This table covers 10 crystals with the rock-salt structure. Their density and lattice parameter a come from RPBE calculations run in VASP. Of the quantities shown, the mean atomic mass is the one set by the formula alone.

```
crystal  mean atomic mass (u)  density (g/cm³)  a (Å)
SnBi                      164             8.19  6.429
SnTe                      123             6.02  6.476
CdTe                      120             6.64  6.216
HfN                        96            13.48  4.560
CaTe                       84             4.08  6.489
LaN                        76             6.66  5.343
YS                         60             4.65  5.571
ZrN                        53             7.09  4.619
FeSi                       42             5.18  4.757
TiN                        31             5.26  4.276
```

- The lattice parameter a and the mean atomic mass mostly rise together across the table.
- Compare YS with HfN: the lattice parameter a is 5.571 Å against 4.560 Å, while the mean atomic mass is 60 u against 96 u, so YS has the lower mean atomic mass despite the larger lattice parameter a.
- The comparison of CaTe with SnBi gives one more exception. Although CaTe has the larger lattice parameter a (6.489 Å against 6.429 Å), its mean atomic mass is lower than that of SnBi (84 u against 164 u).
- The lattice parameter a barely differs between SnBi (6.429 Å) and CaTe (6.489 Å), while the mean atomic mass does: 164 u against 84 u.
- CaTe has the largest lattice parameter a, 6.489 Å, while TiN has the smallest, 4.276 Å.